### Crystals of two elements: volume per atom, minimum direct gap and density

The volume per atom, minimum direct gap and density given here for 9 crystals of two elements are calculated values (PBE+D4, the unnamed code). The column of mean atomic masses follows from the formulas and requires no calculation of the crystals.

| crystal | structure | volume per atom (Å³) | minimum direct gap (eV) | mean atomic mass (u) | density (g/cm³) |
|---|---|---|---|---|---|
| InP | wurtzite | 25.6 | 0.7 | 72.90 | 4.74 |
| GaSe | P6_3mc | 24.1 | 0.8 | 74.35 | 5.12 |
| Sb2Se3 | Pnma | 26.4 | 0.8 | 96.09 | 6.04 |
| Na2Te | P6_3/mmc | 27.3 | 1.0 | 57.86 | 3.52 |
| Na2Se | P6_3/mmc | 22.7 | 1.1 | 41.65 | 3.05 |
| Na2O | P6_3/mmc | 13.4 | 1.6 | 20.66 | 2.56 |
| Na2S | P6_3/mmc | 20.2 | 1.8 | 26.01 | 2.14 |
| SiO2 | P4_2/mnm | 7.9 | 5.3 | 20.03 | 4.21 |
| SrCl2 | fluorite | 28.2 | 5.5 | 52.84 | 3.11 |

- Among the listed crystals, the volume per atom is largest for SrCl2 (28.2 Å³) and smallest for SiO2 (7.9 Å³).
- For most pairs of crystals in the table, the one with the larger volume per atom also has the higher mean atomic mass.
- SrCl2 and GaSe do not follow this trend. SrCl2 has the larger volume per atom (28.2 Å³ against 24.1 Å³), but its mean atomic mass is lower (52.84 u against 74.35 u).